# Calculated Young's modulus and lattice parameter c of crystals of space group I-4 that contain selenium

Below are 7 crystals of space group I-4 that contain selenium with their Young's modulus and lattice parameter c. I computed every value in CP2K at the PBE level.

```json
[
  {"crystal": "ZnGa2Se4", "Young's modulus (GPa)": 59.60, "c (Å)": 11.10},
  {"crystal": "Li2AlInSe4", "Young's modulus (GPa)": 41.73, "c (Å)": 11.40},
  {"crystal": "ZnHgSiSe4", "Young's modulus (GPa)": 45.32, "c (Å)": 10.50},
  {"crystal": "ZnIn2Se4", "Young's modulus (GPa)": 44.01, "c (Å)": 11.79},
  {"crystal": "GaInCdSe4", "Young's modulus (GPa)": 42.69, "c (Å)": 11.59},
  {"crystal": "Ca2WSeO8", "Young's modulus (GPa)": 90.12, "c (Å)": 11.74},
  {"crystal": "ZnAl2Se4", "Young's modulus (GPa)": 63.09, "c (Å)": 10.99}
]
```

The Young's modulus and the lattice parameter c appear unrelated in this set of crystals. I find the largest lattice parameter c for ZnIn2Se4 (11.79 Å) and the smallest lattice parameter c for ZnHgSiSe4 (10.50 Å). The mean lattice parameter c comes to 11.59 Å over the 3 crystals that contain indium, and to 11.08 Å over all others. I see a steady rise of the lattice parameter c along ZnAl2Se4 10.99 Å, ZnGa2Se4 11.10 Å, ZnIn2Se4 11.79 Å, where a single element moves down a group.